## Crystals that contain antimony: minimum direct gap and formation energy

The table lists the minimum direct gap and formation energy of 16 crystals that contain antimony. All values were calculated with PBE+D3(BJ) in GPAW 26.7.0. Calculations of this kind cannot tell whether each crystal can be made. Some of them are known only on paper.

```
crystal,minimum direct gap (eV),formation energy (eV/atom)
Bi3SbTe4Se2 (Cm),0.250,-0.243
Sb2As2Te5Se (Pm),0.267,-0.069
Bi2Sb2Te4SeS (Cm),0.296,-0.229
BiSbTe3 (Pmc2_1),0.365,-0.123
InSbSe3 (R3m),0.530,-0.395
Al2SbBr (Cm),0.544,-0.170
Cu2BiSbO4 (P2_1/m),0.575,-0.728
Cu2BiSbTe4 (P2_1/m),0.621,-0.043
In3SbSe4S2 (Cm),0.667,-0.492
ScBi2SbTe6 (Cm),0.708,-0.436
NbSbCl8 (Cmmm),0.826,-1.055
SbTeI (P2_1/c),0.852,-0.328
ScSbTeSe2 (P2/m),0.944,-0.836
BiSbSe2I2 (Pmn2_1),1.391,-0.536
Sb2SeSI2 (Pmn2_1),1.508,-0.518
Al2SbPO8 (P222),2.960,-1.876
```

The smallest minimum direct gap belongs to Bi3SbTe4Se2 (0.250 eV). The largest belongs to Al2SbPO8 (2.960 eV). Crystals with a larger minimum direct gap mostly have a lower formation energy. Cu2BiSbTe4 and Bi3SbTe4Se2 go against this trend. Cu2BiSbTe4 has the larger minimum direct gap of the two, 0.621 eV against 0.250 eV. Yet its formation energy is higher: -0.043 eV/atom against -0.243 eV/atom. A mean minimum direct gap of 0.538 eV holds for the 8 crystals that contain tellurium. The other crystals have a mean minimum direct gap of 1.125 eV.